### Computed values: band gap, effective electron mass and mean nearest-neighbour distance of crystals that contain chlorine

This table holds calculated band gap, effective electron mass and mean nearest-neighbour distance for 15 crystals that contain chlorine. The method was r2SCAN, run in VASP.

```json
[
  {"crystal": "CuCl (zinc blende)", "band gap (eV)": 1.0, "electron mass (mₑ)": 0.3, "mean nearest-neighbour distance (Å)": 2.3200},
  {"crystal": "InCdS2Cl (P2/m)", "band gap (eV)": 1.1, "electron mass (mₑ)": 0.2, "mean nearest-neighbour distance (Å)": 2.5746},
  {"crystal": "K2PtCl4 (P4/mmm)", "band gap (eV)": 2.1, "electron mass (mₑ)": 0.9, "mean nearest-neighbour distance (Å)": 2.5768},
  {"crystal": "Na2Zr3Cl8 (R3m)", "band gap (eV)": 0.6, "electron mass (mₑ)": 3.5, "mean nearest-neighbour distance (Å)": 2.6348},
  {"crystal": "NaLiSn4Cl10 (I422)", "band gap (eV)": 3.1, "electron mass (mₑ)": 0.6, "mean nearest-neighbour distance (Å)": 2.6681},
  {"crystal": "CsAlBr2Cl2 (R3m)", "band gap (eV)": 1.3, "electron mass (mₑ)": 0.4, "mean nearest-neighbour distance (Å)": 2.6773},
  {"crystal": "CsGeBr2Cl (Cm)", "band gap (eV)": 1.6, "electron mass (mₑ)": 0.2, "mean nearest-neighbour distance (Å)": 2.7435},
  {"crystal": "Cs3RbLi2In2Cl12 (R3m)", "band gap (eV)": 4.0, "electron mass (mₑ)": 0.8, "mean nearest-neighbour distance (Å)": 2.7548},
  {"crystal": "Rb2LuTlCl6 (P4/mmm)", "band gap (eV)": 0.7, "electron mass (mₑ)": 0.9, "mean nearest-neighbour distance (Å)": 2.8382},
  {"crystal": "CsCdCl3 (cubic perovskite)", "band gap (eV)": 2.5, "electron mass (mₑ)": 0.3, "mean nearest-neighbour distance (Å)": 2.8476},
  {"crystal": "Cs2NaYCl6 (Fm-3m)", "band gap (eV)": 5.7, "electron mass (mₑ)": 1.4, "mean nearest-neighbour distance (Å)": 2.8706},
  {"crystal": "Sr2ICl3 (P-6m2)", "band gap (eV)": 3.5, "electron mass (mₑ)": 0.5, "mean nearest-neighbour distance (Å)": 2.8813},
  {"crystal": "SrBrCl (Cmmm)", "band gap (eV)": 5.5, "electron mass (mₑ)": 0.4, "mean nearest-neighbour distance (Å)": 2.9453},
  {"crystal": "K2BrCl (C2/m)", "band gap (eV)": 5.3, "electron mass (mₑ)": 0.4, "mean nearest-neighbour distance (Å)": 3.1936},
  {"crystal": "Rb2ICl (P4/mmm)", "band gap (eV)": 4.0, "electron mass (mₑ)": 0.3, "mean nearest-neighbour distance (Å)": 3.5804}
]
```

Compare the band gap with the mean nearest-neighbour distance. In most cases the crystal whose band gap is larger also has the larger mean nearest-neighbour distance. K2PtCl4 is an exception. Its band gap is larger than that of Rb2LuTlCl6 (2.1 eV against 0.7 eV). Yet its mean nearest-neighbour distance is smaller: 2.5768 Å against 2.8382 Å. Rb2ICl has the largest mean nearest-neighbour distance in the table, at 3.5804 Å. CuCl has the smallest mean nearest-neighbour distance, at 2.3200 Å.